# Formation energy, density and minimum direct gap of crystals that contain gallium

Here we look at 9 crystals that contain gallium. For each of them the table gives the formation energy, density and minimum direct gap, calculated with PBE in Quantum ESPRESSO.

| crystal | structure | formation energy (eV/atom) | density (g/cm³) | minimum direct gap (eV) |
|---|---|---|---|---|
| Al2GaAsN2 | P2_1 | −0.670 | 4.425 | 2.0 |
| Al3GaAs2P2 | Fmm2 | −0.509 | 3.390 | 1.5 |
| LaGaO3 | R-3c | −2.646 | 6.996 | 3.5 |
| Sc4GaN5 | R3m | −1.357 | 3.779 | 2.4 |
| LaGa3B4O12 | R32 | −2.352 | 4.722 | 4.4 |
| AlGaSbAs | P3m1 | −0.256 | 4.549 | 0.2 |
| AlGaCu2S4 | P-3m1 | −0.545 | 3.777 | 1.0 |
| GaP | wurtzite | −0.421 | 4.011 | 1.3 |
| YAlGaN3 | P2_1 | −1.094 | 4.810 | 2.6 |

If we compare the formation energy with the minimum direct gap, we see a general tendency for a higher formation energy to come with a smaller minimum direct gap. Al3GaAs2P2 and AlGaCu2S4 are one example that goes against this tendency. Al3GaAs2P2 has the higher formation energy (−0.509 eV/atom against −0.545 eV/atom), but its minimum direct gap is larger: 1.5 eV against 1.0 eV. Among the crystals in the table, AlGaSbAs has the highest formation energy (−0.256 eV/atom), and LaGaO3 has the lowest formation energy (−2.646 eV/atom).

The calculations describe each crystal as if it existed, but they do not show that it can be made, and some of these crystals exist only on paper.